**Table of distance to the site's neighbours and maximum gap near the Fermi level for point defects in crystals that contain oxygen**

For 8 point defects in crystals that contain oxygen, the distance to the site's neighbours and maximum gap near the Fermi level were calculated with LDA using GPAW, and the results are given below.

| crystal | crystal structure | defect | mean distance to neighbours (Å) | max. gap near the Fermi level (eV) |
|---|---|---|---|---|
| Ta2O5 | Cmmm | 5% N | 1.9170 | 1.3 |
| SiO2 | I-42d | 25% Li | 1.8945 | 4.3 |
| MgZnGe2O6 | R3 | In-doped, cell of 40 atoms | 2.0986 | 2.8 |
| TaNbO5 | P2/m | 5% N | 1.9473 | 1.6 |
| CsAlO2 | Fd-3m | F-doped, cell of 32 atoms | 1.8641 | 4.2 |
| BaSrO2 | R-3m | Y-doped, cell of 28 atoms | 2.3274 | 2.3 |
| BaTiO3 | Amm2 | 25% Ni, +1% biaxial strain in the (001) plane | 1.9416 | 0.8 |
| TiO2 | Pnma | 25% Sb | 2.0032 | 2.4 |

The data give no sign of a clear connection between maximum gap near the Fermi level and distance to the site's neighbours. The maximum gap near the Fermi level ranges from 0.8 eV for BaTiO3 with 25% Ni to 4.3 eV for SiO2 with 25% Li.